For 7 crystals of space group C2/m that contain germanium, the density, band gap and mean nearest-neighbour distance were calculated at the optB88-vdW level using CP2K. The results are collected in the following table. The mean atomic mass follows from the formula alone and is not computed.

| crystal | density (g/cm³) | band gap (eV) | mean atomic mass (u) | mean nearest-neighbour distance (Å) |
|---|---|---|---|---|
| Hf2SiGe | 10.21 | 0.00 | 114 | 2.7090 |
| Zr2SiGe | 6.11 | 0.00 | 71 | 2.7379 |
| ZnGeO2 | 5.67 | 0.83 | 43 | 2.0482 |
| Ti2SiGe | 5.20 | 0.00 | 49 | 2.6168 |
| Ti8Si5Ge3 | 4.93 | 0.00 | 46 | 2.6232 |
| Si3GeO8 | 4.67 | 3.48 | 24 | 1.7892 |
| Sc2Ge2O7 | 4.11 | 4.21 | 32 | 1.8235 |

At one end of the density range stands Hf2SiGe with 10.21 g/cm³. At the other end stands Sc2Ge2O7 with 4.11 g/cm³. A higher mean atomic mass mostly goes with a higher density in this table. An exception: Ti2SiGe has a higher mean atomic mass than ZnGeO2 (49 u and 43 u), but the density of Ti2SiGe, 5.20 g/cm³, is lower than that of ZnGeO2, 5.67 g/cm³. The heavier atoms of Ti2SiGe would raise its density, but its volume per atom of 15.7 Å³, compared with 12.4 Å³ for ZnGeO2, lowers it by more. Hence Ti2SiGe is the less dense of the two. Split the table into the 3 crystals that contain oxygen and the rest. The mean density is 4.82 g/cm³ for the first group and 6.61 g/cm³ for the second. The series Ti2SiGe 5.20 g/cm³, Zr2SiGe 6.11 g/cm³, Hf2SiGe 10.21 g/cm³ varies only one element down a group of the periodic table. The density rises at every step.